For 9 crystals that contain niobium, the densities of states near the Fermi level below were calculated with r2SCAN+rVV10 in the unnamed code. Geometries were relaxed with r2SCAN in a preceding step. The column for mean atomic mass is derived from the formula alone.

```
crystal,structure,mean atomic mass (u),DOS within 0.2 eV of the Fermi level (states/eV per atom)
HfNbGe4,F222,93.65,0.30
TaNb6,I4/mmm,105.48,1.47
TaNbGe4,F222,94.06,0.31
TiNbCN,C2/m,41.70,0.35
NbAl5Ni2,I4/mmm,43.15,0.26
ZrNbGe4,F222,79.11,0.30
TiNbGe4,F222,71.88,0.34
LaNbAlPbO6,F-43m,56.20,0.53
Hf2TiNbC4,C2/m,68.22,0.21
```

TaNb6 has the highest density of states near the Fermi level in the table (1.47 states/eV per atom), and Hf2TiNbC4 has the lowest (0.21 states/eV per atom). Mean atomic mass and density of states near the Fermi level show no clear relation in this table.